Listed here are 13 elemental crystals together with their c-axis product of resistivity and mean free path and basal-plane Drude plasma energy, which were obtained from LDA calculations in FLEUR MaX-R8.1. The geometries used here come from an earlier relaxation with PBEsol.

```
crystal  c-axis product of resistivity and mean free path (×10⁻¹⁶ Ω m²)  basal-plane Drude plasma energy (eV)
Cd                                                               11.605                                  7.79
Hf                                                               11.258                                  4.16
Ru                                                                3.801                                  8.57
Sc                                                                5.041                                  3.25
Mg                                                                8.651                                  7.65
Zn                                                                8.407                                  8.60
Lu                                                                5.870                                  3.78
Be                                                               25.598                                  5.99
Os                                                                4.313                                  8.14
In                                                                6.563                                  9.52
Zr                                                                9.266                                  4.01
Re                                                                4.416                                  7.26
Ti                                                                9.658                                  3.90
```

At the upper end of the range of basal-plane Drude plasma energy lies In with 9.52 eV, and at the lower end Sc with 3.25 eV. Within this set, the basal-plane Drude plasma energy does not follow the c-axis product of resistivity and mean free path in any obvious way.